# Computed interlayer binding energy, mean nearest-neighbour distance and layer spacing of sheets that contain indium

For 9 sheets that contain indium, the interlayer binding energy, mean nearest-neighbour distance and layer spacing given below were computed with Quantum ESPRESSO at the PBE+D3(BJ) level.

```
crystal                           form  binding energy of the two layers (J/m²)  mean nearest-neighbour distance (Å)  layer spacing (Å)
InTe              parallel, Te over Te                                    0.176                               2.8222              9.645
In2SeS             parallel, S over Se                                    0.187                               2.5953              8.940
InS                 parallel, S over S                                    0.179                               2.5320              8.801
GaInSeS         turned 180°, Se over S                                    0.197                               2.5126              8.712
InSe        parallel, Se over a hollow                                    0.296                               2.6595              8.318
GaInSe2  turned 180°, Se over a hollow                                    0.306                               2.5747              8.094
GaInS2          turned 180°, S over In                                    0.285                               2.4455              7.949
GaInO2           turned 180°, O over O                                    0.217                               2.0377              7.362
InPN2               parallel, N over N                                    0.391                               1.8099              7.124
```

Of all entries, InPN2 shows the highest interlayer binding energy, 0.391 J/m², whereas the interlayer binding energy of InTe, 0.176 J/m², is the lowest. A larger layer spacing is, for the most part, accompanied by a lower interlayer binding energy. This tendency is not without exceptions. Although InSe has the larger layer spacing (8.318 Å against 7.362 Å for GaInO2), its interlayer binding energy of 0.296 J/m² is higher than that of GaInO2, 0.217 J/m². The mean interlayer binding energy is 0.212 J/m² for the 4 crystals that contain sulfur and 0.277 J/m² for all others.